### Screening results: surface energy, mean nearest-neighbour distance and minimum direct gap for films that contain arsenic

Using the unnamed code with PBEsol, we computed the surface energy, mean nearest-neighbour distance and minimum direct gap for a set of 7 films that contain arsenic, listed in the table that follows.

| crystal | crystal structure | film | surface energy (J/m²) | mean nearest-neighbour distance (Å) | minimum direct gap (eV) |
|---|---|---|---|---|---|
| RuAs2(010) | Pnnm | 15.4 Å | 1.599 | 2.4089 | 0.33 |
| MgBe2As2(11-20) | P-3m1 | 11.3 Å | 0.814 | 2.3326 | 0.81 |
| AlGaIn2As4(010) | Cm | 10.4 Å | 0.622 | 2.4895 | 0.94 |
| Ga3In2As5(11-20) | R3m | 6.2 Å | 0.618 | 2.4799 | 0.60 |
| Ba2CdAs2(100) | Cmc2_1 | 4.6 Å | 0.607 | 2.7970 | 1.04 |
| Ga2In3As5(11-20) | R3m | 8.4 Å | 0.527 | 2.5115 | 0.98 |
| ZnInAsTe(11-20) | R3m | 4.3 Å | 0.374 | 2.4877 | 1.78 |

At the top of the range, the minimum direct gap of ZnInAsTe(11-20) is largest, at 1.78 eV. At the bottom sits RuAs2(010), with 0.33 eV. As a rule, though not without exceptions, a crystal with a larger minimum direct gap in this table has a lower surface energy. Not every crystal fits, though. MgBe2As2(11-20) has a minimum direct gap of 0.81 eV against 0.60 eV for Ga3In2As5(11-20), but its surface energy, at 0.814 J/m², is higher than the 0.618 J/m² of Ga3In2As5(11-20).